Calculated volume per atom, density, band gap and formation energy for crystals of space group Pm that contain nitrogen

What follows is a table of 9 crystals of space group Pm that contain nitrogen. The volume per atom, density, band gap and formation energy in it were calculated at the r2SCAN level with VASP. These numbers do not show which of the crystals can be made. Some of them have so far only been described on paper.

| crystal | volume per atom (Å³) | density (g/cm³) | band gap (eV) | formation energy (eV/atom) |
|---|---|---|---|---|
| TaNbVN3 | 10.144 | 10.01 | 0.00 | -1.32 |
| TaNb3P3N | 14.669 | 8.02 | 0.00 | -0.97 |
| HfSi4GeN8 | 11.713 | 4.82 | 3.37 | -1.11 |
| TaNb3C2N2 | 11.168 | 9.51 | 0.00 | -0.85 |
| Al2Ga2PN3 | 12.937 | 4.27 | 0.33 | -0.82 |
| In4PN3 | 17.831 | 6.20 | 0.00 | -0.06 |
| Ta2NbPN2 | 13.374 | 10.63 | 0.00 | -0.99 |
| La2C2BrN4Cl | 16.533 | 4.75 | 3.68 | -1.47 |
| AlInB2N4 | 10.262 | 4.44 | 1.29 | -0.75 |

There is a general tendency for the band gap to be smaller when the density is higher, but it is a tendency, not a strict rule. Compare HfSi4GeN8 with Al2Ga2PN3. Although HfSi4GeN8 has the higher density, 4.82 g/cm³ against 4.27 g/cm³, its band gap of 3.37 eV is larger than that of Al2Ga2PN3, 0.33 eV. Of all the entries, Al2Ga2PN3 has the lowest density (4.27 g/cm³), while Ta2NbPN2 has the highest (10.63 g/cm³).